This table collects calculated density, formation energy, mean nearest-neighbour distance and bulk modulus for 11 crystals that contain antimony, obtained with PBE+D3(BJ) in CP2K. Some of these crystals exist only on paper, and calculations of this kind do not establish whether all of them can be made.

```
crystal               density (g/cm³)  formation energy (eV/atom)  mean nearest-neighbour distance (Å)  bulk modulus (GPa)
BiSb (rock salt)                 8.64                        0.02                                 3.17               56.85
GaInSb2 (I-42d)                  5.54                       -0.09                                 2.71               46.05
Ga4SbPN2 (I-42m)                 5.49                       -0.04                                 2.17               94.21
GaIn2Sb2As (Imm2)                5.52                       -0.10                                 2.63               46.81
AlGaSbAs (Pm)                    4.69                       -0.21                                 2.53               60.11
AlInSbN (P3m1)                   5.31                       -0.01                                 2.16               69.29
Al2GaInSb2As2 (Fmm2)             4.80                       -0.18                                 2.56               56.80
AlGaSbAs (Pmm2)                  4.68                       -0.21                                 2.53               59.75
In4SbAs2P (I-4)                  5.35                       -0.14                                 2.64               52.43
GaInSb2 (P3m1)                   5.51                       -0.05                                 2.72               44.01
SbBr3 (C2/m)                     4.39                       -0.86                                 2.85               12.18
```

The density ranges from 4.39 g/cm³ for SbBr3 to 8.64 g/cm³ for BiSb. The formation energy generally follows the density: a higher density mostly comes with a higher formation energy. Compare GaIn2Sb2As and AlInSbN: the density is 5.52 g/cm³ for GaIn2Sb2As and 5.31 g/cm³ for AlInSbN, yet the formation energy of GaIn2Sb2As, -0.10 eV/atom, is lower than that of AlInSbN, -0.01 eV/atom.